Density and volume per atom of crystals that contain platinum

This table lists the density and volume per atom of 16 crystals that contain platinum. All values were calculated with PET-OMat-S in UPET.

| crystal | structure | density (g/cm³) | volume per atom (Å³) |
|---|---|---|---|
| PtSn3S8 | R-3m | 4.72 | 23.69 |
| TiAl2Pt | Pmc2_1 | 7.91 | 15.58 |
| Y5Pt2Bi | I4/mcm | 8.19 | 26.45 |
| Co6Pt2SiGe3 | P3m1 | 10.75 | 12.73 |
| CoNi4Cu2Pt | P3m1 | 10.76 | 11.88 |
| Ga3Pt3BC | Amm2 | 10.85 | 15.64 |
| Pt4GeSe5 | R-3m | 10.87 | 19.07 |
| MnFeCoPt | P4mm | 11.45 | 13.23 |
| AlPt | R-3m | 12.13 | 15.20 |
| PdPt3Bi8 | R-3 | 12.30 | 26.60 |
| Co3Cu2Pt2 | I4/mmm | 13.04 | 12.63 |
| CoCuPt | P3m1 | 13.40 | 13.11 |
| Hf4Pt7Ge6 | Im-3m | 14.41 | 17.05 |
| MnFe2Pt3 | P4/mmm | 14.56 | 14.29 |
| ZnAgPt2 | P4/mmm | 15.01 | 15.58 |
| Co4Pt5 | I4/mmm | 16.28 | 13.73 |

We see no clear connection between the density and the volume per atom of these crystals. The density follows directly from two numbers: the mean atomic mass and the volume per atom. Mass in u over volume in Å³, times 1.6605, gives g/cm³. The largest volume per atom here is that of PdPt3Bi8, 26.60 Å³, and the smallest is that of CoNi4Cu2Pt, 11.88 Å³.